**Results for films with (111) faces: density of states near the Fermi level, mean nearest-neighbour distance and surface energy**

This table collects calculated density of states near the Fermi level, mean nearest-neighbour distance and surface energy for 8 films with (111) faces, obtained with PBEsol in SIESTA.

```
crystal     crystal structure    film  DOS within 0.2 eV of the Fermi level (states/eV per atom)  mean nearest-neighbour distance (Å)  surface energy (J/m²)
PdSe2(111)               Pa-3   7.2 Å                                                       0.65                                 2.52                  0.801
Nb(111)                   bcc  12.3 Å                                                       1.11                                 2.71                  2.715
LiCd(111)               Fd-3m  15.3 Å                                                       0.46                                 2.81                  1.390
In2Pt(111)       antifluorite   3.7 Å                                                       0.70                                 2.75                  0.920
In2Au(111)       antifluorite   7.5 Å                                                       0.41                                 2.85                  0.746
Sn(111)                   fcc  13.9 Å                                                       0.51                                 3.26                  0.435
Au(111)                   fcc  14.2 Å                                                       0.28                                 2.89                  1.248
Ni(111)                   fcc  14.0 Å                                                       1.71                                 2.43                  2.745
```

- The density of states near the Fermi level ranges from 0.28 states/eV per atom for Au(111) to 1.71 states/eV per atom for Ni(111).
- The mean nearest-neighbour distance generally runs against the density of states near the Fermi level: a higher density of states near the Fermi level mostly comes with a smaller mean nearest-neighbour distance.
- The tendency does not hold for Sn(111) and In2Au(111). With 0.51 states/eV per atom against 0.41 states/eV per atom, Sn(111) leads in density of states near the Fermi level, while its mean nearest-neighbour distance of 3.26 Å is larger than the 2.85 Å of In2Au(111).